For 8 crystals that contain zirconium the calculated band gaps are given below. The calculations used PW91 and were run in FLEUR. Before these calculations, all structures were relaxed with LDA. The mean atomic mass column comes from the formulas, not from the calculations.

```
crystal	band gap (eV)	mean atomic mass (u)
BaSrZr2O6 (Fm-3m)	3.373	50
ZrN (NiAs type)	0.000	53
ZrTiGe2 (Amm2)	0.000	71
BaZr2PbO6 (P4/mmm)	3.463	62
ZrO2 (fluorite)	3.495	41
ZrTaC2 (R-3m)	0.000	74
ZrZn6W (P4/mmm)	0.000	83
ZrHfTiO6 (P3m1)	1.989	46
```

There is a tendency for the band gap to go down as the mean atomic mass goes up, with some exceptions. The tendency does not hold for BaZr2PbO6 and ZrHfTiO6. Although BaZr2PbO6 has the higher mean atomic mass, 62 u compared with 46 u, its band gap of 3.463 eV is larger than the 1.989 eV of ZrHfTiO6.

The band gaps here are from PW91, which usually places them below the measured values.